Densities of crystals that contain carbon

Below are 9 crystals that contain carbon. The columns give their densities. These values come from rSCAN calculations in VASP. The mean atomic mass is not a calculated result. It follows from the formula.

```
crystal,mean atomic mass (u),density (g/cm³)
NbC (rock salt),52,7.647
TiTaC2 (R-3m),63,9.873
SiC3 (P-4m2),16,3.345
Zr3Si5C8 (P-4),32,4.276
V2GeC (P6_3/mmc),47,6.597
MgScInC2 (P-4m2),42,4.311
HfMoCN (P3m1),75,11.240
HfC (rock salt),95,12.770
In2CO3 (P6_3/mcm),48,5.085
```

- The density mostly grows with the mean atomic mass. A few crystals may break this pattern.
- An exception: In2CO3 has a mean atomic mass of 48 u, above the 47 u of V2GeC. Its density, 5.085 g/cm³, is lower than the 6.597 g/cm³ of V2GeC.
- Density is mean atomic mass over volume per atom. The atoms of In2CO3 are heavier than those of V2GeC. But they take up more room, 15.765 Å³ against 11.738 Å³. The larger volume wins. Hence In2CO3 is the less dense crystal.
- The density ranges from 3.345 g/cm³ to 12.770 g/cm³. The low end is SiC3. The high end is HfC.